**Density, mean nearest-neighbour distance and band gap computed for crystals with the half-Heusler structure**

The table below lists the density, mean nearest-neighbour distance and band gap of 9 crystals with the half-Heusler structure, calculated with r2SCAN+rVV10 in the unnamed plane-wave code.

| crystal | density (g/cm³) | mean nearest-neighbour distance (Å) | band gap (eV) |
|---|---|---|---|
| TiCoAs | 7.05 | 2.4039 | 1.477 |
| ZrNiGe | 7.42 | 2.5288 | 0.819 |
| LaNiBi | 9.09 | 2.8889 | 0.500 |
| YNiSb | 7.13 | 2.7307 | 0.397 |
| TiCoSb | 7.64 | 2.5270 | 1.211 |
| TiNiGe | 6.77 | 2.4263 | 0.752 |
| YNiBi | 8.95 | 2.7804 | 0.301 |
| ScAuSn | 8.97 | 2.7883 | 0.220 |
| HfNiGe | 10.54 | 2.5118 | 0.716 |

Among the crystals considered, LaNiBi has the largest mean nearest-neighbour distance (2.8889 Å) and TiCoAs the smallest (2.4039 Å). For most of the crystals, a larger band gap goes together with a smaller mean nearest-neighbour distance. Not all crystals follow this pattern. The band gap is larger for ZrNiGe (0.819 eV) than for HfNiGe (0.716 eV), whereas the mean nearest-neighbour distance of ZrNiGe (2.5288 Å) is larger than that of HfNiGe (2.5118 Å). Descending the group, the mean nearest-neighbour distance shows no consistent direction (TiNiGe 2.4263 Å, ZrNiGe 2.5288 Å, HfNiGe 2.5118 Å).